Below, density of states near the Fermi level and maximum shift of a host atom for 9 carbon interstitials. All of it was calculated in VASP at the LDA level.

```
crystal   crystal structure                                                                     defect  DOS within 0.4 eV of the Fermi level (states/eV per atom)  max. shift of a host atom (Å)
ZnPd                   R-3m                                           C interstitial, cell of 33 atoms                                                      0.363                            0.2
Mo2BC                  R-3m                                           C interstitial, cell of 29 atoms                                                      0.507                            1.8
W2MoN3                P-6m2                                           C interstitial, cell of 25 atoms                                                      0.377                            0.5
WMo3N2                 Pmm2                                           C interstitial, cell of 25 atoms                                                      0.533                            0.2
HfN               rock salt                                           C interstitial, cell of 33 atoms                                                      0.262                            1.4
TaNbVC3                P3m1                                           C interstitial, cell of 25 atoms                                                      0.358                            0.6
Cu                      fcc                                           C interstitial, cell of 28 atoms                                                      0.311                            0.1
Pt                     R-3m  C interstitial, +2.4% biaxial strain in the (111) plane, cell of 28 atoms                                                      1.297                            0.1
LuNi2B2C             I4/mmm                                           C interstitial, cell of 31 atoms                                                      0.368                            0.1
```

Plot density of states near the Fermi level against maximum shift of a host atom for this set and you get a scatter without an obvious trend.